A table of point defects in crystals that contain germanium with their maximum gap near the Fermi level, change in volume per atom and distance to the site's neighbours

The table lists 14 point defects in crystals that contain germanium with their maximum gap near the Fermi level, change in volume per atom and distance to the site's neighbours, calculated with PBEsol in VASP 6.6.1.

| crystal | crystal structure | defect | max. gap near the Fermi level (eV) | change in volume (%) | mean distance to neighbours (Å) |
|---|---|---|---|---|---|
| ZrHfGe2O8 | I-4 | 25% Ga | 4.0 | 0.862 | 1.858 |
| Si2GeN4 | Imma | Al-doped, cell of 28 atoms | 2.1 | -0.469 | 1.965 |
| Si2GeSnO8 | Immm | Ta-doped, cell of 48 atoms | 2.4 | 0.195 | 1.988 |
| Ge2SiN4 | P2_1/m | Bi-doped, cell of 28 atoms | 1.0 | 4.014 | 2.125 |
| Si3Ge3N8 | C2 | S-doped, cell of 28 atoms | 2.0 | 5.011 | 2.188 |
| SiGe5N8 | I-4 | 6.25% S | 1.2 | 4.811 | 2.258 |
| Mg2SiGeN4 | Pc | S-doped, cell of 32 atoms | 3.1 | 5.157 | 2.279 |
| MgGeN2 | R-3m | S-doped, cell of 28 atoms | 1.7 | 6.550 | 2.345 |
| BeCdGe2P4 | I-4 | Ga-doped, cell of 40 atoms | 0.9 | -0.046 | 2.368 |
| SiGe3 | R3m | Ga-doped, cell of 28 atoms | 0.2 | 0.105 | 2.407 |
| Si5Ge | Imm2 | 4% As | 0.5 | 0.011 | 2.427 |
| Ti2Pt2SiGe | P-4m2 | 25% Ta, −0.75% biaxial strain in the (001) plane | 0.9 | 1.236 | 2.535 |
| Si7Ge | R3m | Sb-doped, cell of 32 atoms | 0.3 | 1.117 | 2.558 |
| SiGe3O8 | P2/m | 12.5% Cl | 0.4 | 27.711 | 2.561 |

SiGe3O8 with 12.5% Cl has the largest distance to the site's neighbours in the table, 2.561 Å, and ZrHfGe2O8 with 25% Ga the smallest, 1.858 Å. Comparing any two crystals, the one with the larger distance to the site's neighbours usually has the smaller maximum gap near the Fermi level. The tendency does not hold for S-doped Mg2SiGeN4 and Bi-doped Ge2SiN4. Although S-doped Mg2SiGeN4 has the larger distance to the site's neighbours, 2.279 Å compared with 2.125 Å, its maximum gap near the Fermi level of 3.1 eV is larger than the 1.0 eV of Bi-doped Ge2SiN4. SiGe5N8 with 6.25% S and S-doped Mg2SiGeN4 have nearly the same distance to the site's neighbours, 2.258 Å and 2.279 Å, but clearly different maximum gaps near the Fermi level, 1.2 eV and 3.1 eV.